The mean nearest-neighbour distance and density of crystals that contain tellurium

Using the chgnet package and CHGNet 0.3.0+D3(BJ), we calculated the mean nearest-neighbour distance and density for 11 crystals that contain tellurium, and the table shows the results. Unlike the other properties, the mean atomic mass needs no calculation beyond simple arithmetic, since it comes straight from the formula. Keep in mind that some of these crystals exist only on paper, and calculations like these cannot show whether all of them can be made.

| crystal | structure | mean atomic mass (u) | mean nearest-neighbour distance (Å) | density (g/cm³) |
|---|---|---|---|---|
| BeTe | zinc blende | 68 | 2.4173 | 5.22 |
| Zn8Te3Se3S2 | Pm | 75 | 2.4294 | 5.28 |
| CdCu2SnTe4 | I-42m | 109 | 2.6215 | 6.07 |
| Mg3Te2Se | P3m1 | 68 | 2.6589 | 3.72 |
| MgZnTe2 | R3m | 86 | 2.6790 | 4.70 |
| ZnTe | P6_222 | 96 | 2.6791 | 6.29 |
| Ba2YGaTe5 | Cmc2_1 | 119 | 2.9274 | 5.81 |
| MgTe | rock salt | 76 | 2.9361 | 4.98 |
| Sb2Te3 | R-3m | 125 | 3.0227 | 6.58 |
| BiSbTe3 | C2/m | 143 | 3.0396 | 7.26 |
| Bi2Te3 | R-3m | 160 | 3.0996 | 7.93 |

Bi2Te3 has the largest mean nearest-neighbour distance in the table, at 3.0996 Å, and BeTe the smallest, at 2.4173 Å. Crystals with a higher mean atomic mass tend to have a larger mean nearest-neighbour distance as well, though not in every case. CdCu2SnTe4 and MgTe go against this trend. CdCu2SnTe4 has the higher mean atomic mass (109 u against 76 u), yet its mean nearest-neighbour distance is smaller, at 2.6215 Å against 2.9361 Å. Although the mean atomic mass of Zn8Te3Se3S2 (75 u) is close to that of MgTe (76 u), the two differ clearly in mean nearest-neighbour distance: 2.4294 Å for Zn8Te3Se3S2, 2.9361 Å for MgTe.